The maximum lasting d-shell moment and maximum instantaneous d-shell moment of 10 crystals of space group R3m follow. They were calculated with w2dynamics, using PBEsol+DMFT. Before these calculations, the structures were relaxed with r2SCAN. The calculations assume a paramagnet at 600 K. The mean atomic mass is taken directly from the formula.

| crystal | max. lasting moment of a d shell (μB) | max. instantaneous moment of a d shell (μB) | mean atomic mass (u) |
|---|---|---|---|
| BaZn2Ni | 0.0 | 0.9 | 81.70 |
| GaInCuO4 | 0.9 | 1.0 | 44.58 |
| NiBiO3 | 0.6 | 1.4 | 63.13 |
| TiTaCN | 0.1 | 1.5 | 63.71 |
| VSiC2 | 0.2 | 1.7 | 25.76 |
| GaMo2C | 0.1 | 1.7 | 68.41 |
| TiVCN | 0.2 | 1.8 | 31.21 |
| CoNi3Ag4 | 1.7 | 1.9 | 83.31 |
| Ti2MnCoSb2 | 2.1 | 2.6 | 75.52 |
| BiFeO3 | 4.7 | 4.7 | 62.56 |

There is a positive tendency. Where the maximum lasting d-shell moment is larger, the maximum instantaneous d-shell moment is mostly larger too. Compare GaInCuO4 and GaMo2C. The maximum lasting d-shell moment of GaInCuO4 is larger: 0.9 μB against 0.1 μB. But its maximum instantaneous d-shell moment is smaller: 1.0 μB against 1.7 μB. BiFeO3 has the largest maximum instantaneous d-shell moment in the table, 4.7 μB. BaZn2Ni has the smallest maximum instantaneous d-shell moment, 0.9 μB.